Calculations with r2SCAN in GPAW supply the effective electron mass and minimum direct gap of the 11 crystals of four elements gathered in the following table. All structures had first been relaxed with PBE. Only the mean atomic mass was not calculated, since it follows directly from the formula.

```
crystal      structure  electron mass (mₑ)  minimum direct gap (eV)  mean atomic mass (u)
GaCuAsCl    I2_12_12_1               0.124                      0.6                 60.91
AlGaIn2N4           Pm               0.132                      1.0                 47.80
AlGaInN3            Cc               0.196                      2.0                 42.26
Cs2CdHgCl6       Fm-3m               0.223                      1.1                 79.15
Al3Ga2InN6          Cm               0.229                      2.4                 34.94
Al4Sb2AsP           Pm               0.350                      1.1                 57.17
CsTlBrF           P4mm               0.469                      3.1                109.05
YScInN3           P3m1               0.499                      2.5                 48.45
Ba2TaBiO6          R-3               0.503                      2.9                 76.06
Be2AlN2Cl        P-6m2               0.561                      2.7                 18.08
YBe2N2Cl         P-6m2               1.107                      2.0                 28.40
```

- A larger effective electron mass is, for the most part, accompanied by a larger minimum direct gap.
- One exception is YBe2N2Cl: its effective electron mass is larger than that of CsTlBrF (1.107 mₑ against 0.469 mₑ), yet its minimum direct gap, 2.0 eV, is smaller than that of CsTlBrF, 3.1 eV.
- Splitting the table, the 4 crystals that contain gallium average 0.170 mₑ in effective electron mass, and the rest 0.530 mₑ.
- Across the table, the effective electron mass is largest for YBe2N2Cl (1.107 mₑ) and smallest for GaCuAsCl (0.124 mₑ).